The density and volume per atom shown below were computed for 11 crystals that contain tantalum using LDA in VASP 6.6.1. Unlike the other columns, the mean atomic mass is fixed by the formula and needs no calculation.

| crystal | density (g/cm³) | mean atomic mass (u) | volume per atom (Å³) |
|---|---|---|---|
| TaWSi4 (Pmma) | 9.463 | 80 | 13.95 |
| Ta3WC4 (Cmmm) | 15.103 | 97 | 10.65 |
| TaNbAl6 (C2/m) | 5.903 | 54 | 15.32 |
| K2TaNbO6 (P4/mmm) | 5.992 | 45 | 12.42 |
| Ta3Ge (Cu3Au type) | 15.511 | 154 | 16.47 |
| Ca2TaBiO6 (I4/m) | 6.906 | 57 | 13.61 |
| TaNbCrC3 (I4mm) | 9.861 | 60 | 10.16 |
| Ti2TaAg3 (P4/mmm) | 10.410 | 100 | 15.96 |
| Ti4TaC5 (I4/mmm) | 7.193 | 43 | 9.98 |
| La2TaN3O (Immm) | 8.547 | 74 | 14.34 |
| Sr2TaSnO6 (P4/mmm) | 7.157 | 57 | 13.25 |

Crystals with a higher density tend to have a higher mean atomic mass as well. Not every pair follows this pattern. Although Ti4TaC5 has a higher density than TaNbAl6, 7.193 g/cm³ versus 5.903 g/cm³, its mean atomic mass of 43 u is lower than that of TaNbAl6, which is 54 u.

Although the atoms of TaNbAl6 are heavier, it is the less dense of the two because they take up more room, with a volume per atom of 15.32 Å³ against 9.98 Å³ for Ti4TaC5. Since density is the mean atomic mass divided by the volume per atom, this larger volume accounts for the result. The highest density in the table belongs to Ta3Ge (15.511 g/cm³), and the lowest to TaNbAl6 (5.903 g/cm³).